## Table of formation energy, elastic constant C33, density and elastic constant C13 for crystals of space group P3m1

Using PET-OMAD-S as implemented in UPET 0.3.1, the formation energy, elastic constant C33, density and elastic constant C13 of 15 crystals of space group P3m1 were calculated. The results are shown below.

```
crystal       formation energy (eV/atom)  C33 (GPa)  density (g/cm³)  C13 (GPa)
Nb2VCN2                          -0.9704     430.27             7.64      220.7
GaIn2As3                         -0.2113     108.14             5.49       30.6
Al3Ga3Sb2As4                     -0.2574     118.90             4.66       30.7
ZrTa4WC6                         -0.6090     444.60            13.39      223.8
Si2GeSnC2                         0.3566     272.56             4.90       66.8
BaSrAlGa3                        -0.4210      58.82             4.74       17.5
Hf3VC2N2                         -0.7992     638.75            11.67       99.3
InCuAu2Sb                        -0.0276     130.17            11.69       67.7
GaIn2Sb3                         -0.0741      83.83             5.65       24.9
AlIn2AsP2                        -0.2832     126.01             4.44       37.2
TaW5CN5                          -0.1593     367.96            15.71      182.4
Si3SnPbC3                         0.4085     110.35             5.91       16.2
AlB2AsP2                         -0.1473     282.05             3.42       55.2
InBN2                             0.0496     547.22             6.09      110.1
ZrNb2Mo3N6                       -0.9315     637.59             8.62      191.6
```

- Where the elastic constant C13 is higher, the elastic constant C33 is mostly higher as well.
- Not every pair follows the pattern. For Nb2VCN2 and Hf3VC2N2, the elastic constants C13 are 220.7 GPa and 99.3 GPa, so Nb2VCN2 has the higher elastic constant C13, yet the elastic constants C33 are 430.27 GPa and 638.75 GPa, and the elastic constant C33 of Nb2VCN2 is the lower one.
- Likewise, ZrTa4WC6 has a higher elastic constant C13 than ZrNb2Mo3N6 (223.8 GPa and 191.6 GPa), and yet the elastic constant C33 of ZrTa4WC6, 444.60 GPa, is lower than that of ZrNb2Mo3N6, 637.59 GPa.
- Among the 5 crystals that contain nitrogen, the elastic constant C13 averages 160.8 GPa, while the others average 57.1 GPa.
- At 223.8 GPa, the elastic constant C13 of ZrTa4WC6 is the highest listed here. The lowest value, 16.2 GPa, is that of Si3SnPbC3.